**Computed volume per atom and formation energy for a set of crystals that contain bismuth**

Using VASP 6.6.1, we computed the volume per atom and formation energy of 10 crystals that contain bismuth at the PBEsol level. The results are listed in the table.

| crystal | structure | volume per atom (Å³) | formation energy (eV/atom) |
|---|---|---|---|
| BiSI | Pnma | 29.9 | -0.53 |
| In12Bi2SbAs3P6 | P1 | 28.7 | -0.10 |
| Li2In4Bi2Se3S | C2 | 28.7 | -0.49 |
| Ga2In2BiAs3 | P3m1 | 27.6 | -0.09 |
| LuYAu2Bi4 | P4mm | 24.9 | -0.52 |
| Al3Ga4BiAs6 | I-4m2 | 23.9 | -0.26 |
| Ba2VBiO6 | P4/mmm | 14.6 | -2.30 |
| AuSn2BiO6 | Pmm2 | 13.9 | -1.12 |
| BaSrNiBiO6 | F-43m | 13.2 | -1.75 |
| Ca2AlBiO6 | Fm-3m | 12.0 | -2.26 |

For the majority of entries, a crystal whose volume per atom is larger than that of another also has a higher formation energy. This trend is not without exceptions. BiSI has a larger volume per atom than Ga2In2BiAs3 (29.9 Å³ against 27.6 Å³), yet its formation energy is lower (-0.53 eV/atom against -0.09 eV/atom).